Below are the defect formation energy and density of states near the Fermi level of 11 point defects in crystals that contain cobalt. All values were calculated with PBE using SIESTA 5.4.2.

```
crystal	crystal structure	defect	defect formation energy (eV)	DOS within 0.4 eV of the Fermi level (states/eV per atom)
ScCo2	cubic Laves	H interstitial, cell of 25 atoms	0.0	1.149
MnGaCo2	Heusler	Mn-on-Ga antisite, cell of 32 atoms	0.7	0.685
MnCo2Ge	Heusler	Ge vacancy, cell of 31 atoms	3.5	0.548
Al3FeCo4	Im-3m	Co vacancy, cell of 31 atoms	1.4	0.533
TiGa5Co	P4/mmm	Ga interstitial, cell of 29 atoms	2.4	0.519
Al4CoCu	P4/mmm	Al-on-Cu antisite, cell of 24 atoms	1.0	0.450
Al6CoNi3Ru2	Cmmm	C interstitial, cell of 37 atoms	2.6	0.427
TiCoPd3Si10	R3m	Pd-on-Si antisite (site 9 of 10), cell of 45 atoms	-1.1	0.393
Mn2CoCuSb2	R3m	Co vacancy, cell of 23 atoms	0.6	0.374
Al6CoIr5	Cmmm	Al-on-Ir antisite (site 3 of 3), cell of 36 atoms	2.3	0.306
CoNi3Si8	Cmmm	Si vacancy (next to 2 Co, 2 Ni and 6 Si), cell of 23 atoms	1.6	0.284
```

Knowing the defect formation energy of a crystal in this table tells us little about its density of states near the Fermi level. The Ge vacancy in MnCo2Ge comes out on top for defect formation energy with 3.5 eV, while the Pd-on-Si antisite in TiCoPd3Si10 sits at the bottom with -1.1 eV.

The defects are neutral, and their energies are for atoms exchanged with the pure elements.